Point defects in crystals that contain aluminium, gap between filled and empty levels and maximum atomic spin moment

The data set covers 11 point defects in crystals that contain aluminium. For each of them the table gives the gap between filled and empty levels and maximum atomic spin moment, calculated with HSE06 in VASP 6.6.1. All structures come from an earlier relaxation with PBE, and I used them as they were.

| crystal | crystal structure | defect | gap between filled and empty levels (eV) | max. spin moment of an atom (μB) |
|---|---|---|---|---|
| Al5GaP6 | C222 | Al-on-P antisite (next to 3 Al and 1 Ga), cell of 24 atoms | 0.000 | 0.0 |
| Al2CS | R3m | P-doped, cell of 64 atoms | 0.000 | 0.0 |
| AlIn3P4 | Pmm2 | P vacancy (next to 4 In), cell of 31 atoms | 0.185 | 0.1 |
| AlGa2N3 | P3m1 | Hg-doped, cell of 24 atoms | 0.000 | 0.2 |
| Ga3AlN4 | Pm | 12.5% C | 0.000 | 0.3 |
| Al5As4P | R3m | Al vacancy (site 3 of 5), cell of 29 atoms | 0.249 | 0.3 |
| Al2GaInN4 | Cm | 25% Mg | 0.000 | 0.3 |
| CsAlBr4 | Pnma | Br interstitial, cell of 25 atoms | 1.886 | 0.5 |
| AlGa3In2N6 | Pm | Ga vacancy (site 2 of 3), cell of 23 atoms | 0.888 | 0.6 |
| Cr4AlCuS8 | F-43m | C interstitial, cell of 29 atoms | 1.182 | 3.1 |
| AlGaSbAs | Pmm2 | 12.5% Fe | 0.366 | 3.3 |

Crystals with a larger gap between filled and empty levels mostly have a larger maximum atomic spin moment as well. Against this tendency, the maximum atomic spin moment of the P vacancy in AlIn3P4 (0.1 μB) is smaller than that of Ga3AlN4 with 12.5% C (0.3 μB), although the P vacancy in AlIn3P4 has a larger gap between filled and empty levels (0.185 eV against 0.000 eV).